The table below lists the work function and mean nearest-neighbour distance of 8 films that contain indium, which I calculated with PBEsol in VASP 6.6.1.

| crystal | crystal structure | film | work function (eV) | mean nearest-neighbour distance (Å) |
|---|---|---|---|---|
| InAg2IN2(100) | I-4m2 | 8.5 Å | 5.1 | 2.276 |
| InSb2P3(11-20) | P-6m2 | 4.6 Å | 4.7 | 2.572 |
| InCo(110) | CsCl type | 8.7 Å | 4.6 | 2.619 |
| InPd(110) | – | 14 Å, In at the surface | 4.6 | 2.766 |
| InAu3(100) | I4/mmm | 8.3 Å | 4.8 | 2.862 |
| Al2In3(100) | – | 8 Å, Al at the surface | 4.1 | 2.871 |
| In2Ge(110) | antifluorite | 9.5 Å | 4.2 | 2.906 |
| Zn2In10Hg3(100) | – | 9 Å, Zn at the surface | 4.1 | 2.933 |

Where the mean nearest-neighbour distance is larger, the work function is mostly smaller. Compare InAu3(100) and InCo(110). The mean nearest-neighbour distance is 2.862 Å for InAu3(100) and 2.619 Å for InCo(110), the work function 4.8 eV and 4.6 eV. Here the crystal with the larger mean nearest-neighbour distance has the larger work function, contrary to the trend. At one end of the range in mean nearest-neighbour distance stands Zn2In10Hg3(100) with 2.933 Å, at the other InAg2IN2(100) with 2.276 Å.